Table of densities of states near the Fermi level, crystals of space group R3m that contain bismuth

Set: 8 crystals of space group R3m that contain bismuth. Quantities: densities of states near the Fermi level. Source: PBE calculations in FLEUR. The input structures had been relaxed with PBEsol first. The column of mean atomic mass needs no calculation. The formula fixes it.

```
crystal	DOS within 0.2 eV of the Fermi level (states/eV per atom)	mean atomic mass (u)
CuBiTe2	0.379	132
AuBiTeSe	0.310	153
AuBiSeO	0.159	125
AuBiTe2	0.575	165
SiPbBi2	0.413	163
GaInBiSb	0.097	129
Sn5Bi3	0.499	153
AuBiSeS	0.196	129
```

Of all entries, AuBiTe2 shows the highest density of states near the Fermi level, 0.575 states/eV per atom. At the other end is GaInBiSb, with 0.097 states/eV per atom. A higher density of states near the Fermi level usually goes with a higher mean atomic mass in this table. Not all pairs follow the trend. CuBiTe2 has a higher density of states near the Fermi level than AuBiTeSe (0.379 states/eV per atom vs. 0.310 states/eV per atom). Its mean atomic mass is lower, though: 132 u vs. 153 u. The 3 crystals that contain selenium have a mean density of states near the Fermi level of 0.222 states/eV per atom. The rest average 0.393 states/eV per atom.